Results for crystals that contain silicon: volume per atom and density

The table lists the volume per atom and density of 9 crystals that contain silicon, calculated with PET-OMat-S in UPET 0.3.1.

| crystal | structure | volume per atom (Å³) | density (g/cm³) |
|---|---|---|---|
| SiGe | P3m1 | 21.976 | 3.81 |
| ZnSiAsP | Cc | 20.705 | 4.00 |
| Si5C | P-3m1 | 18.092 | 2.33 |
| CaCu2Si2 | I4/mmm | 16.302 | 4.55 |
| PdPtSi | P-62m | 14.756 | 12.36 |
| NiRuSi | half-Heusler | 13.975 | 7.44 |
| Co2NiSi6 | I4/mmm | 12.880 | 4.94 |
| Zn2SiSnN4 | Pc | 12.168 | 5.69 |
| VMnFe2Co2Si2 | P-4m2 | 11.125 | 7.31 |

The volume per atom and the density tend to move in opposite directions. Where the volume per atom is larger, the density is mostly lower. One exception is PdPtSi against Zn2SiSnN4: PdPtSi has the larger volume per atom (14.756 Å³ against 12.168 Å³), yet its density is higher (12.36 g/cm³ against 5.69 g/cm³). PdPtSi has the larger volume per atom but is the denser of the two. The reason is the heavier atoms of PdPtSi, with a mean atomic mass of 110 u against 42 u for Zn2SiSnN4. Density is mean atomic mass over volume per atom, so the higher mass outweighs the larger volume. SiGe has the largest volume per atom in the table, 21.976 Å³, and VMnFe2Co2Si2 the smallest, 11.125 Å³.